The table below lists the estimated Vickers hardness and elastic constant C44 of 11 crystals that contain germanium, calculated with MACE-MPA-0 in MACE.

\begin{tabular}{lrr}
\hline
crystal & estimated Vickers hardness (GPa) & C44 (GPa) \\
\hline
SiGe2Sn (P-4m2) & 3.50 & 28 \\
Ge7C (P-43m) & 4.38 & 38 \\
Ge4Sn (R3m) & 4.45 & 26 \\
Si5Ge3Sn2 (R3m) & 4.82 & 29 \\
Si4GeC (P3m1) & 5.12 & 35 \\
Si2GeC (I-42d) & 5.86 & 55 \\
Si8Ge3Sn (P3m1) & 6.20 & 35 \\
Si5Ge9 (R3m) & 6.50 & 38 \\
Si6GeSnC6 (R3m) & 12.36 & 69 \\
Ge3Sn3N8 (R-3m) & 15.39 & 95 \\
Si7GeC8 (R3m) & 23.03 & 129 \\
\hline
\end{tabular}

Compare the elastic constant C44 and estimated Vickers hardness columns: a higher elastic constant C44 tends to go with a higher estimated Vickers hardness. One pair that goes against it is Ge7C (elastic constant C44 38 GPa, estimated Vickers hardness 4.38 GPa) and Si5Ge3Sn2 (elastic constant C44 29 GPa, estimated Vickers hardness 4.82 GPa). Ge7C has the higher elastic constant C44, yet its estimated Vickers hardness is lower. Among these crystals, Ge4Sn has the lowest elastic constant C44 (26 GPa) and Si7GeC8 the highest (129 GPa).